## Calculated band gaps of crystals of two elements

Given below are band gaps of 8 crystals of two elements, as calculated with DD-RSH-CAM using the unnamed code. Structures were relaxed beforehand with HSE06+D3, not with the method used here. The mean atomic mass column is fixed by composition and is not a result of the calculations.

```
crystal,structure,mean atomic mass (u),band gap (eV)
Se2C,rutile,57,4.540
InSe,R3m,97,1.504
WS2,R3m,83,1.733
Se2C,Pnma,57,4.436
CS2,Pnma,25,5.899
InSe,P-6m2,97,1.504
MoSe2,P6_3/mmc,85,1.391
Te2C,Pnma,89,1.991
```

At 5.899 eV, the band gap of CS2 is the largest in the table. The smallest is that of MoSe2, at 1.391 eV. A higher mean atomic mass mostly goes with a smaller band gap here. Compare InSe (R3m) (mean atomic mass 97 u, band gap 1.504 eV) with MoSe2 (mean atomic mass 85 u, band gap 1.391 eV). InSe (R3m) has the higher mean atomic mass, yet the larger band gap. The mean band gap is 4.216 eV for the 4 crystals that contain carbon and 1.533 eV for all others.